The change in volume per atom and distance to the site's neighbours of point defects in crystals that contain germanium

The table below holds the change in volume per atom and distance to the site's neighbours of 12 point defects in crystals that contain germanium. All values were calculated with PBE in the unnamed code.

```
crystal,crystal structure,defect,change in volume (%),mean distance to neighbours (Å)
Ge2Sb2Te5,Cm,"Bi-doped, cell of 36 atoms",0.8,3.1634
WGe,P2_13,12.5% P,-1.1,2.8420
GeSn,Imm2,20% In,-0.5,2.7885
TiSiGe,F222,"Zn-doped, cell of 36 atoms",0.1,2.7303
HfGe2Sn,R3m,"In-doped, cell of 28 atoms",-0.1,2.7199
Si2GeSn,Pm,"25% Pb, +1.5% biaxial strain in the (010) plane",0.5,2.6659
ScFeGe,P-62m,"Ru-doped, cell of 27 atoms",0.8,2.6267
SiGe11,P3m1,"In-doped, cell of 48 atoms",1.2,2.6013
Ge7Sn,Amm2,7.14% As,1.6,2.5885
Co3Ge2,P-6m2,"Si-doped, cell of 30 atoms",-0.6,2.4790
Pd4Pt2Si2Ge,Amm2,"Fe-doped, cell of 36 atoms",-1.2,2.4175
SiGeO4,P2_1/c,16.7% Sb,5.8,2.0414
```

In this table, the distance to the site's neighbours and the change in volume per atom show no clear connection. Of the crystals listed, SiGeO4 with 16.7% Sb has the largest change in volume per atom, at 5.8 %, and Fe-doped Pd4Pt2Si2Ge the smallest change in volume per atom, at -1.2 %.